We calculate the band gaps of 6 crystals that contain potassium with LDA, running Elk 10.4.9, and collect the results in this table. The crystal structures come from an earlier relaxation with PBEsol. The mean atomic mass does not come from the calculations. It follows directly from the formula.

| crystal | structure | mean atomic mass (u) | band gap (eV) |
|---|---|---|---|
| KCl | rock salt | 37 | 4.79 |
| KH | rock salt | 20 | 3.06 |
| K2LaAgCl6 | Fm-3m | 54 | 2.87 |
| KLiTe | P4/nmm | 58 | 2.35 |
| KNaTe | P4/nmm | 63 | 1.83 |
| KSnAs | P6_3mc | 78 | 0.35 |

The band gap and the mean atomic mass tend to move in opposite directions: a larger band gap usually comes with a lower mean atomic mass. KCl breaks the pattern relative to KH. Its band gap is larger (4.79 eV against 3.06 eV), while its mean atomic mass is higher (37 u against 20 u). The band gap ranges from 0.35 eV for KSnAs to 4.79 eV for KCl.